The band gaps of crystals of space group Pm

This table collects 8 crystals of space group Pm together with their band gaps. The values come from calculations with PBE+D3(BJ), run in GPAW. The crystal structures themselves come from an earlier relaxation with PBEsol, a separate method. The mean atomic mass only depends on which atoms are in the formula, so it is not part of the calculated results.

| crystal | band gap (eV) | mean atomic mass (u) |
|---|---|---|
| Si2GeN4 | 3.758 | 26 |
| Al2Ga2AsP3 | 1.292 | 45 |
| Ga6In6Sb2AsP9 | 0.157 | 71 |
| Al2GaInSe6 | 0.862 | 71 |
| Ga3InAs3P | 0.248 | 72 |
| Ga3SbAs3P | 0.000 | 73 |
| AlGa2InBi2As2 | 0.000 | 106 |
| SiGeSnPb | 0.000 | 107 |

There is a tendency here: a larger band gap usually goes along with a lower mean atomic mass. The trend is not followed by Ga3InAs3P and Ga6In6Sb2AsP9. The band gap of Ga3InAs3P is larger (0.248 eV, against 0.157 eV for Ga6In6Sb2AsP9), while the mean atomic mass of Ga3InAs3P, at 72 u, is higher than the 71 u of Ga6In6Sb2AsP9.

One thing to know about PBE+D3(BJ): its band gaps are usually too small compared with measurements.